# Density and mean nearest-neighbour distance across crystals that contain strontium

The numbers below are calculated, not measured. They give density and mean nearest-neighbour distance for 13 crystals that contain strontium, from rev-vdW-DF2 runs in Quantum ESPRESSO 7.5. I didn't calculate the mean atomic mass. It's taken from the formula of each crystal.

```
crystal     structure  density (g/cm³)  mean nearest-neighbour distance (Å)  mean atomic mass (u)
SrSi2Pb2        P-3m1             6.44                               2.9401                111.64
SrPbF4         P4/nmm             6.23                               2.3397                 61.80
Sr2Bi2Se5       P-3m1             6.14                               2.9976                109.78
SrPbAsI           R3m             5.96                               3.0753                124.16
SrBiS2F        P4/nmm             5.52                               2.5733                 75.94
SrPbBr4        P4/nmm             5.35                               3.0038                102.41
SrSnO2         P2_1/m             4.89                               2.1554                 59.58
SrSnBr4        P4/nmm             4.64                               2.9598                 87.66
SrPbCl4        P4/nmm             4.45                               2.8336                 72.77
SrGeS2         Pmc2_1             4.02                               2.5280                 56.09
SrCaBr4        P4/nmm             3.72                               2.9033                 74.55
SrAl2Si2        P-3m1             2.92                               2.6540                 39.55
Na4SrTe2F2     P4/mmm             2.75                               2.6297                 52.53
```

SrPbAsI has the largest mean nearest-neighbour distance, at 3.0753 Å. SrSnO2 has the smallest, at 2.1554 Å. Crystals with a larger mean nearest-neighbour distance mostly have a higher mean atomic mass as well. It's a tendency, not a rule. SrAl2Si2 and SrPbF4 go against this. SrAl2Si2 has the larger mean nearest-neighbour distance of the two (2.6540 Å against 2.3397 Å), but its mean atomic mass is lower: 39.55 u against 61.80 u. Look at SrPbF4 2.3397 Å, SrPbCl4 2.8336 Å, SrPbBr4 3.0038 Å. One element goes down its group, and the mean nearest-neighbour distance goes up every time.